Formation energy, density and volume per atom for a set of crystals of space group Cmmm

The formation energy, density and volume per atom of 6 crystals of space group Cmmm were obtained from MS0 calculations run in VASP, and the results are tabulated here.

| crystal | formation energy (eV/atom) | density (g/cm³) | volume per atom (Å³) |
|---|---|---|---|
| TaNbAl10Pt4 | −0.686 | 9.098 | 15.104 |
| Hf4CN3 | −1.620 | 13.705 | 11.632 |
| Zr4CN3 | −1.628 | 7.078 | 12.286 |
| Nb4CN3 | −0.880 | 8.155 | 10.835 |
| Ti4CN3 | −1.617 | 5.258 | 9.692 |
| Si4CN3 | 0.564 | 3.803 | 9.082 |

No crystal in the table had a volume per atom above that of TaNbAl10Pt4, which was 15.104 Å³, or below that of Si4CN3, which was 9.082 Å³. Crystals with a larger volume per atom mostly had a higher density as well. TaNbAl10Pt4 and Hf4CN3 went against this. With a volume per atom of 15.104 Å³, TaNbAl10Pt4 exceeded Hf4CN3, at 11.632 Å³, yet the density of TaNbAl10Pt4 was 9.098 g/cm³ and thus lower than the 13.705 g/cm³ of Hf4CN3. The relation used for density was the mean atomic mass (u) divided by the volume per atom (Å³), times 1.6605 for a value in g/cm³. The volume per atom showed no steady trend down the group in the series Ti4CN3 9.692 Å³, Zr4CN3 12.286 Å³, Hf4CN3 11.632 Å³.